Here we collect 13 films that contain carbon and list their surface energy, work function and density of states near the Fermi level. All values were calculated with PBEsol, using SIESTA.

| crystal | crystal structure | film | surface energy (J/m²) | work function (eV) | DOS within 0.2 eV of the Fermi level (states/eV per atom) |
|---|---|---|---|---|---|
| Ta3CN2(010) | Amm2 | 4.6 Å | 3.68 | 4.16 | 1.00 |
| V2C(11-20) | CdI2 type | 4.3 Å | 3.82 | 3.58 | 0.89 |
| TaNbCN(11-20) | R-3m | 4.7 Å | 3.21 | 3.98 | 0.59 |
| Nb2AlC(10-10) | P6_3/mmc | 13.4 Å | 3.21 | 3.62 | 0.53 |
| Nb3CN2(010) | Amm2 | 13.7 Å | 3.49 | 3.90 | 0.50 |
| VC(001) | rock salt | 4.1 Å | 1.82 | 3.94 | 0.48 |
| Si3Ge2C(11-20) | P3m1 | 5.5 Å | 0.84 | 4.78 | 0.41 |
| ZrTaCN(110) | P4/mmm | 4.5 Å | 1.95 | 2.49 | 0.40 |
| TaMoCN(11-20) | P3m1 | 7.3 Å | 3.15 | 3.64 | 0.39 |
| Ta5NbC6(100) | C2/m | 9.4 Å | 3.71 | 3.92 | 0.37 |
| Zr2CN(100) | P4/nmm | 8.2 Å | 3.36 | 2.64 | 0.34 |
| ZrTa2C3(100) | P2_1/m | 11.1 Å | 3.58 | 3.22 | 0.32 |
| HfTiC2(110) | P4/mmm | 6.7 Å | 1.95 | 4.01 | 0.21 |

The density of states near the Fermi level and the surface energy of these crystals do not follow each other in any clear way. The highest density of states near the Fermi level in the table belongs to Ta3CN2(010), at 1.00 states/eV per atom, and the lowest to HfTiC2(110), at 0.21 states/eV per atom.